Table: density, mean nearest-neighbour distance and formation energy of crystals that contain gold

This table covers 19 crystals that contain gold. It shows density, mean nearest-neighbour distance and formation energy. These were computed with PBEsol, using Quantum ESPRESSO 7.5.

| crystal | structure | density (g/cm³) | mean nearest-neighbour distance (Å) | formation energy (eV/atom) |
|---|---|---|---|---|
| AuPt | P4/mmm | 20.4 | 2.781 | 0.027 |
| Au2PbP2 | Cmcm | 10.7 | 2.388 | -0.152 |
| ZnAu2GeS4 | I-42m | 6.6 | 2.327 | -0.233 |
| RbTl6Au4 | P-6m2 | 12.5 | 2.969 | -0.094 |
| Cs2ScAuCl6 | P-3m1 | 4.2 | 2.740 | -1.733 |
| Au2HgSiTe4 | I-42m | 7.7 | 2.638 | 0.007 |
| Au2SeO2 | I4/mmm | 11.9 | 2.354 | 0.504 |
| MgZn2Au3 | P-3m1 | 13.0 | 2.669 | -0.360 |
| Sc3CuAu2Si3 | Amm2 | 7.7 | 2.550 | -0.806 |
| Au2SnPbTe4 | I-4 | 7.2 | 2.785 | 0.005 |
| InAuO | Cmme | 9.3 | 2.120 | -0.265 |
| InAu2N | P4/mmm | 9.8 | 2.201 | 0.748 |
| LiAu7O4 | C2/m | 12.1 | 1.974 | -0.129 |
| Au2HgSnSe4 | I-42m | 7.9 | 2.583 | -0.098 |
| Au2HgN | P4/mmm | 11.5 | 2.195 | 0.855 |
| KAuTe | P6_3/mmc | 6.6 | 3.013 | -0.600 |
| Ca2Au2Pb | P4/mbm | 9.4 | 2.931 | -0.695 |
| CuAuIBr | Pmm2 | 7.2 | 2.544 | -0.121 |
| Cu3AuO2 | R-3m | 8.5 | 1.872 | -0.269 |

There is no clear link between formation energy and mean nearest-neighbour distance in these data. The mean nearest-neighbour distance ranges from 1.872 Å for Cu3AuO2 to 3.013 Å for KAuTe.